Here we have 15 crystals that contain selenium, and for each one the formation energy and volume per atom were calculated with PBEsol, using GPAW.

\begin{tabular}{lrrr}
\hline
crystal & structure & formation energy (eV/atom) & volume per atom (Å³) \\
\hline
CsBSe3 & P2\_1/c & -0.58 & 28.08 \\
Fe3Ag3Se4 & Cm & 0.09 & 19.18 \\
InAgSe2 & I4\_1/amd & -0.32 & 21.69 \\
Al2In2Se3S3 & C2 & -0.72 & 21.11 \\
Zn4SeS3 & P-43m & -0.78 & 19.99 \\
Cd2CuAg3Sn2Se8 & C2 & -0.30 & 26.32 \\
AlGaIn2Se4 & Pm & -0.50 & 23.71 \\
BeCd5Se6 & P-3m1 & -0.41 & 20.90 \\
Ga2Tl2SeS3 & Pma2 & -0.58 & 23.54 \\
Zn6Cd6TeSe2S9 & P31m & -0.65 & 23.07 \\
Ca3SiSe & P3m1 & -0.82 & 27.79 \\
Hg3Te2Se & P-3m1 & -0.09 & 25.71 \\
In2BiSbSe4 & C2/m & -0.33 & 26.61 \\
CdSn4Se5 & I4/m & -0.44 & 25.52 \\
CaMn2Se3 & P-3m1 & -0.77 & 20.95 \\
\hline
\end{tabular}

Sorting by formation energy leaves the volumes per atom scattered, so for this set there is no clear link between them. If you run down the column, CsBSe3 has the largest volume per atom at 28.08 Å³, and Fe3Ag3Se4 has the smallest at 19.18 Å³.